## Calculated maximum atomic spin moment and formation energy of crystals that contain sodium

The table below lists the maximum atomic spin moment and formation energy of 11 crystals that contain sodium, as calculated with PBE+U in VASP 6.6.1.

\begin{tabular}{lrrr}
\hline
crystal & structure & max. spin moment of an atom (μB) & formation energy (eV/atom) \\
\hline
NaCdFeF6 & P321 & 4.4 & -2.718 \\
NaLi4VO4 & Pmmn & 1.9 & -2.084 \\
Na11Li3Ni2O9 & P1 & 1.8 & -1.487 \\
NaCrTlO3 & Pna2\_1 & 2.1 & -1.714 \\
Na2CrGeO5 & P2\_12\_12 & 2.1 & -2.061 \\
NaMn3NiO8 & Cm & 3.3 & -1.603 \\
NaMnTlO3 & Fddd & 4.6 & -1.577 \\
NaHfFeO4 & Pmc2\_1 & 4.3 & -2.732 \\
NaLa4NiO8 & Cmmm & 1.0 & -3.071 \\
NaV6O15 & Cm & 0.6 & -2.325 \\
Na5MnO4 & Pmn2\_1 & 3.8 & -1.682 \\
\hline
\end{tabular}

Of the crystals in the table, NaMnTlO3 has the largest maximum atomic spin moment, at 4.6 μB, and NaV6O15 the smallest maximum atomic spin moment, at 0.6 μB. The maximum atomic spin moment gives little indication of the formation energy here, since the two do not follow each other in any clear way. A mean maximum atomic spin moment of 3.9 μB is found for the 3 crystals that contain manganese, and one of 2.3 μB for the remaining crystals.